For 13 crystals of space group Amm2 that contain oxygen, the formation energy, effective electron mass and band gap given below were obtained from r2SCAN calculations performed in the unnamed code.

| crystal | formation energy (eV/atom) | electron mass (mₑ) | band gap (eV) |
|---|---|---|---|
| SrCaHf2O6 | -3.563 | 0.753 | 4.5 |
| CsLaHf2O6 | -3.473 | 0.655 | 3.9 |
| SrLa4PbO8 | -3.122 | 1.499 | 3.3 |
| BaSrZn2O4 | -2.277 | 0.342 | 2.8 |
| BaTiO3 | -3.412 | 0.827 | 2.7 |
| BaCaTi2O6 | -3.399 | 0.765 | 2.6 |
| Y3BiSe2O4 | -2.801 | 0.933 | 2.2 |
| Nb6PbO16 | -2.762 | 0.616 | 2.1 |
| TaNb2BiO10 | -2.275 | 1.074 | 1.9 |
| K4Na4ICl3O2 | -1.623 | 0.430 | 1.8 |
| MgZn7O8 | -1.777 | 0.213 | 1.4 |
| MgZn2CdO4 | -1.773 | 0.231 | 1.2 |
| Ba2Sr2RuMoO8 | -2.570 | 0.693 | 0.3 |

Crystals with a larger band gap tend to have a lower formation energy. The tendency does not hold for BaSrZn2O4 relative to Y3BiSe2O4: with 2.8 eV against 2.2 eV, BaSrZn2O4 has the larger band gap, but its formation energy of -2.277 eV/atom is higher than that of Y3BiSe2O4, -2.801 eV/atom. A similar departure occurs for K4Na4ICl3O2 and Ba2Sr2RuMoO8. Although K4Na4ICl3O2 has the larger band gap (1.8 eV, compared with 0.3 eV for Ba2Sr2RuMoO8), the formation energy of K4Na4ICl3O2 is higher, at -1.623 eV/atom against -2.570 eV/atom. With 4.5 eV, SrCaHf2O6 shows the largest band gap of the crystals listed, whereas Ba2Sr2RuMoO8 shows the smallest band gap, 0.3 eV.